## Niobium-doped crystals that contain vanadium: density of states near the Fermi level, change in volume per atom and distance to the site's neighbours

For this exercise, 6 niobium-doped crystals that contain vanadium were calculated with r2SCAN in VASP 6.6.1, and the table gives their density of states near the Fermi level, change in volume per atom and distance to the site's neighbours.

```
crystal,crystal structure,defect,DOS within 0.4 eV of the Fermi level (states/eV per atom),change in volume (%),mean distance to neighbours (Å)
Mg2VO4,spinel,"Nb-doped, cell of 28 atoms",0.2,2.2,1.8640
VWN2,Imm2,"Nb-doped, cell of 32 atoms",0.5,1.5,2.1787
ZrV2,cubic Laves,"Nb-doped, cell of 24 atoms",1.8,-1.0,3.0224
VC,rock salt,"Nb-doped, cell of 32 atoms",0.5,1.9,2.1406
VRu,CsCl type,"Nb-doped, cell of 32 atoms",1.4,1.3,2.7048
V2AlC,P6_3/mmc,"Nb-doped, cell of 32 atoms",0.5,1.6,2.1226
```

The distance to the site's neighbours ranges from 1.8640 Å for Nb-doped Mg2VO4 up to 3.0224 Å for Nb-doped ZrV2. On the whole, the change in volume per atom decreases as the distance to the site's neighbours increases. Not every pair follows this. Although Nb-doped VC has a larger distance to the site's neighbours than Nb-doped V2AlC (2.1406 Å against 2.1226 Å), its change in volume per atom is larger (1.9 % against 1.6 %).